**Data on density, formation energy and volume per atom for crystals of space group P3m1 that contain arsenic**

The table lists the density, formation energy and volume per atom of 8 crystals of space group P3m1 that contain arsenic, calculated with WC in SIESTA 5.4.2. Mean atomic masses follow from the composition and are not outputs of the calculations.

```
crystal     density (g/cm³)  mean atomic mass (u)  formation energy (eV/atom)  volume per atom (Å³)
Mg2ZnAs2              4.385                    53                      -0.482                 19.98
Mg4ZnHgAs4            5.312                    66                      -0.474                 20.72
Ga5InAs3P3            4.777                    65                      -0.295                 22.63
AlGa2SbAs2            4.782                    73                      -0.238                 25.35
GaSb2AsP2             4.537                    75                       0.111                 27.46
Ga2InBiAs2            6.060                   102                      -0.078                 28.00
In6Sb4AsP             5.459                   107                      -0.087                 32.49
In3Sb2As              5.559                   110                      -0.105                 33.00
```

The volume per atom spans from 19.98 Å³ for Mg2ZnAs2 to 33.00 Å³ for In3Sb2As. In most cases, the mean atomic mass is higher where the volume per atom is larger. Ga5InAs3P3 departs from this trend: its volume per atom of 22.63 Å³ exceeds the 20.72 Å³ of Mg4ZnHgAs4, yet its mean atomic mass of 65 u is lower than the 66 u of Mg4ZnHgAs4. Crystals that contain antimony, 4 in number, average 29.58 Å³ in volume per atom, while the rest average 22.83 Å³.